### Films with (100) faces: computed density of states near the Fermi level and work function

Using Quantum ESPRESSO 7.5 at the WC level, we obtain the density of states near the Fermi level and work function of 10 films with (100) faces, listed in the table. The structures come from a prior relaxation with PBEsol.

```
crystal	crystal structure	film	DOS within 0.2 eV of the Fermi level (states/eV per atom)	work function (eV)
Ta3WMo(100)	–	7 Å, Mo at the surface	1.0	4.181
HfCoNiSi2(100)	I-4m2	7.4 Å	0.8	4.510
TiPdSi2(100)	Pmn2_1	3.9 Å	0.7	4.551
RuWO4(100)	–	10 Å, O at the surface	0.6	5.531
RuO2(100)	rutile	11.2 Å	0.6	5.660
InAu3(100)	Pmmn	9.4 Å	0.4	4.926
Ru3W3S2O10(100)	–	10 Å, S at the surface	0.4	4.846
Pd2SiGe(100)	Pmn2_1	6.9 Å	0.4	4.561
SnP(100)	–	12 Å, Sn at the surface	0.3	4.713
TiNbO4(100)	I-4m2	7.8 Å	0.2	3.811
```

The density of states near the Fermi level is highest for Ta3WMo(100), at 1.0 states/eV per atom, and lowest for TiNbO4(100), at 0.2 states/eV per atom. In this table the work function and the density of states near the Fermi level show no clear relation. HfCoNiSi2(100) and Pd2SiGe(100) have nearly the same work function (4.510 eV and 4.561 eV), but clearly different values of the density of states near the Fermi level (0.8 states/eV per atom and 0.4 states/eV per atom).